We calculated the density and mean nearest-neighbour distance of 18 crystals that contain silicon with LDA. The runs were done in GPAW 26.7.0. The table below collects the results. The mean atomic mass column requires no calculation. The formula alone determines it.

| crystal | density (g/cm³) | mean nearest-neighbour distance (Å) | mean atomic mass (u) |
|---|---|---|---|
| Si3GeO8 (R3m) | 2.193 | 1.616 | 24 |
| SiS2 (CdI2 type) | 2.935 | 2.293 | 31 |
| SiGeO4 (P-42_1m) | 5.373 | 1.789 | 27 |
| SiGeSn2 (Pmm2) | 5.234 | 2.528 | 85 |
| Si2Ge3Sn (P3m1) | 4.717 | 2.417 | 65 |
| Si2N2O (Cmc2_1) | 2.810 | 1.667 | 20 |
| SiC (P6_3mc) | 3.269 | 1.875 | 20 |
| Ca4SiBr4 (P-43m) | 2.843 | 2.867 | 56 |
| Fe3Si (Cu3Au type) | 7.821 | 2.449 | 49 |
| TiNbSi4 (C2/m) | 4.981 | 2.474 | 42 |
| TiNbSiGe (Pm) | 6.661 | 2.510 | 60 |
| NbMoSiC (P3m1) | 7.491 | 2.275 | 57 |
| FeSi (CsCl type) | 6.954 | 2.352 | 42 |
| ZnSiAs2 (I-42d) | 4.868 | 2.367 | 61 |
| Si3Sn (P-4m2) | 3.703 | 2.417 | 51 |
| Si6SnC (R3m) | 3.398 | 2.145 | 37 |
| HfTaSi2 (P4/mmm) | 10.057 | 2.576 | 104 |
| CrSi2 (P6_422) | 5.250 | 2.440 | 36 |

We observe a positive trend between the mean atomic mass and the mean nearest-neighbour distance. Exceptions may occur. NbMoSiC and CrSi2 run against this trend. NbMoSiC has the higher mean atomic mass (57 u against 36 u). Yet its mean nearest-neighbour distance is smaller (2.275 Å against 2.440 Å). The mean atomic mass barely separates Ca4SiBr4 (56 u) from NbMoSiC (57 u). The mean nearest-neighbour distance does, with 2.867 Å against 2.275 Å.

Calculations with LDA typically give slightly too small volumes. This makes the densities slightly too high.